Calculated effective electron mass, effective hole mass and minimum direct gap for crystals of four elements

Below are the effective electron mass, effective hole mass and minimum direct gap of 6 crystals of four elements. All values were calculated with AM05 using Quantum ESPRESSO. Structures used here come from an earlier relaxation with PBEsol.

| crystal | electron mass (mₑ) | hole mass (mₑ) | minimum direct gap (eV) |
|---|---|---|---|
| YAl2GaN4 (P-42m) | 0.2 | 1.6 | 2.51 |
| YAl2InO6 (R32) | 0.3 | 0.7 | 2.29 |
| GaBSO2 (Ima2) | 0.4 | 3.2 | 2.20 |
| ZnBeCdSe3 (P3m1) | 0.1 | 0.3 | 1.11 |
| CaZnCdSe3 (P3m1) | 0.1 | 0.5 | 0.99 |
| ZrHfSe2O2 (Pmm2) | 0.2 | 0.4 | 0.70 |

Crystals with a larger effective hole mass mostly have a larger minimum direct gap as well. One exception is GaBSO2: its effective hole mass is larger than that of YAl2GaN4 (3.2 mₑ against 1.6 mₑ), yet its minimum direct gap is smaller (2.20 eV against 2.51 eV). With 2.51 eV, YAl2GaN4 has the largest minimum direct gap listed, while ZrHfSe2O2 has the smallest at 0.70 eV. The 3 crystals that contain selenium have a mean minimum direct gap of 0.93 eV, the others one of 2.33 eV.